The data set covers 15 crystals of space group P-6m2. Their elastic constants C11 are computed values, from PBEsol calculations run in VASP. Mean atomic masses are included for reference and are derived from the formulae, not from the calculations.

| crystal | mean atomic mass (u) | C11 (GPa) |
|---|---|---|
| In3Br2Cl | 89.95 | 18.10 |
| KTiPBr2 | 55.55 | 54.61 |
| BaLiBi | 117.75 | 62.06 |
| Ca3Te2Se | 75.73 | 71.71 |
| Mg3ZnSe4 | 56.77 | 77.00 |
| BaCuAs | 91.93 | 122.46 |
| Sr2Au2AsP | 112.51 | 161.22 |
| Al3Rh | 45.96 | 171.19 |
| SrCaO2 | 39.92 | 172.23 |
| ScInN2 | 46.95 | 222.87 |
| Lu2GaInO6 | 63.05 | 265.64 |
| Ni3Ge2 | 64.27 | 283.15 |
| Al3Ru3W2 | 93.98 | 336.45 |
| NbAlMoC | 56.96 | 349.78 |
| WMo3N4 | 65.96 | 662.25 |

There is no discernible trend connecting mean atomic mass with elastic constant C11 in this set. Mg3ZnSe4 (56.77 u) and NbAlMoC (56.96 u) are almost matched in mean atomic mass, yet their elastic constant C11 differs noticeably, at 77.00 GPa and 349.78 GPa respectively. The values of elastic constant C11 span from 18.10 GPa (In3Br2Cl) up to 662.25 GPa (WMo3N4).